Calculated linear thermal expansion coefficient at 300 K, shear modulus, bulk modulus and elastic constant C44 of crystals of space group I4/mmm

For 14 crystals of space group I4/mmm, the linear thermal expansion coefficient at 300 K, shear modulus, bulk modulus and elastic constant C44 were calculated with PET-OMAD-S, using UPET 0.3.1, and are summarised in the table.

\begin{tabular}{lrrrr}
\hline
crystal & linear thermal expansion at 300 K (×10⁻⁶/K) & shear modulus (GPa) & bulk modulus (GPa) & C44 (GPa) \\
\hline
Zr2TiC3 & 8 & 152.7 & 217.8 & 125.4 \\
ZrHf2C3 & 6 & 150.8 & 223.4 & 119.0 \\
SrCo2Si2 & 10 & 69.5 & 88.0 & 87.1 \\
HfAl3 & 11 & 80.8 & 104.0 & 86.6 \\
LaOs2Si2 & 7 & 76.5 & 137.9 & 85.4 \\
V2Sn & 10 & 68.2 & 150.6 & 74.4 \\
Ti2Ag & 11 & 31.7 & 104.1 & 65.8 \\
SrPd2P2 & 15 & 53.5 & 113.0 & 65.2 \\
HfAu2 & 11 & 36.2 & 164.3 & 62.1 \\
BaPd2P2 & 17 & 44.2 & 104.9 & 59.8 \\
CaPd2P2 & 14 & 51.7 & 119.6 & 58.7 \\
ScAg2 & 13 & 38.7 & 98.1 & 55.7 \\
CuAuSn & 20 & 29.9 & 102.3 & 30.2 \\
BaZn2P2 & 18 & 34.0 & 58.7 & 28.9 \\
\hline
\end{tabular}

- Values of the linear thermal expansion coefficient at 300 K range from 6 ×10⁻⁶/K for ZrHf2C3 to 20 ×10⁻⁶/K for CuAuSn.
- The linear thermal expansion coefficient at 300 K and the elastic constant C44 tend to move in opposite directions, a larger linear thermal expansion coefficient at 300 K usually being accompanied by a lower elastic constant C44.
- One departure from this is found for SrCo2Si2 compared with LaOs2Si2. The linear thermal expansion coefficient at 300 K is larger for SrCo2Si2 (10 ×10⁻⁶/K against 7 ×10⁻⁶/K), but the elastic constant C44 is higher (87.1 GPa against 85.4 GPa).